Computed band gaps of selected crystals that contain lutetium

The following table summarises band gaps for 10 crystals that contain lutetium. The values were computed in VASP 6.6.1 at the HSE06 level. The crystal structures had been relaxed beforehand with PBE. Mean atomic masses are given for reference and were obtained from the formulae, not from the calculations.

| crystal | structure | mean atomic mass (u) | band gap (eV) |
|---|---|---|---|
| LaLuAl2O6 | Imm2 | 46 | 6.1 |
| LaLuSc2O6 | R32 | 50 | 5.4 |
| LuScSi2O7 | C2 | 35 | 6.7 |
| Lu2CdS4 | spinel | 84 | 2.2 |
| La3LuO6 | R-3 | 69 | 5.4 |
| LuAlO3 | R3m | 50 | 5.3 |
| LuGa2InO6 | Cm | 53 | 3.5 |
| LuNbO4 | Cmmm | 55 | 3.7 |
| La2LuScO6 | Pm | 59 | 5.2 |
| Lu2GaInO6 | P-6m2 | 63 | 3.7 |

A higher mean atomic mass mostly goes with a smaller band gap. The tendency does not hold for La3LuO6 compared with LuGa2InO6. With mean atomic mass values of 69 u and 53 u, their band gaps are 5.4 eV and 3.5 eV, so the band gap of La3LuO6 is larger. A mean band gap of 5.8 eV is obtained for the 3 crystals that contain scandium, compared with 4.3 eV for the rest.